For 10 iron-doped crystals, the change in volume per atom, substitution energy and distance to the site's neighbours were calculated with PBE+D3(BJ). The calculations were done in GPAW. The table shows the results.

| crystal | crystal structure | defect | change in volume (%) | substitution energy (eV) | mean distance to neighbours (Å) |
|---|---|---|---|---|---|
| NbWSe2S2 | P3m1 | Fe-doped, cell of 24 atoms | -1.05 | 1.37 | 2.411 |
| Ga4Se3S | P3m1 | Fe-doped, cell of 48 atoms | -0.63 | 1.61 | 2.308 |
| Ga3InSe4 | P3m1 | Fe-doped, cell of 32 atoms | -0.87 | 1.80 | 2.391 |
| WMoTeS3 | P3m1 | Fe-doped, cell of 24 atoms | -0.83 | 1.82 | 2.490 |
| Ga3Te2Se | C2/m | Fe-doped, cell of 36 atoms | -0.77 | 1.84 | 2.482 |
| Ga8Se5S3 | P3m1 | Fe-doped, cell of 48 atoms | -0.67 | 1.91 | 2.397 |
| WMoSe4 | P-6m2 | Fe-doped, cell of 24 atoms | -0.24 | 2.28 | 2.457 |
| W2Mo2Se5S3 | P3m1 | Fe-doped, cell of 36 atoms | -0.51 | 2.59 | 2.376 |
| Mo2SeS3 | R3m | Fe-doped, cell of 24 atoms | -0.59 | 2.82 | 2.337 |
| MoS2 | P6_3/mmc | Fe-doped, cell of 24 atoms | -0.53 | 2.83 | 2.328 |

Fe-doped WMoSe4 has a change in volume per atom of -0.24 %. This is the largest change in volume per atom in the table. Fe-doped NbWSe2S2 has the smallest change in volume per atom, at -1.05 %. When the substitution energy is higher, the change in volume per atom is usually larger too. One exception can be seen when Fe-doped WMoTeS3 is compared with Fe-doped Ga4Se3S. Fe-doped WMoTeS3 has the higher substitution energy, 1.82 eV against 1.61 eV. But its change in volume per atom is smaller, -0.83 % against -0.63 %. I split the table into two groups. The 5 crystals that contain molybdenum have a mean change in volume per atom of -0.54 %. For the rest, the mean is -0.80 %.

The defects are neutral. Their energies are for atoms exchanged with the pure elements.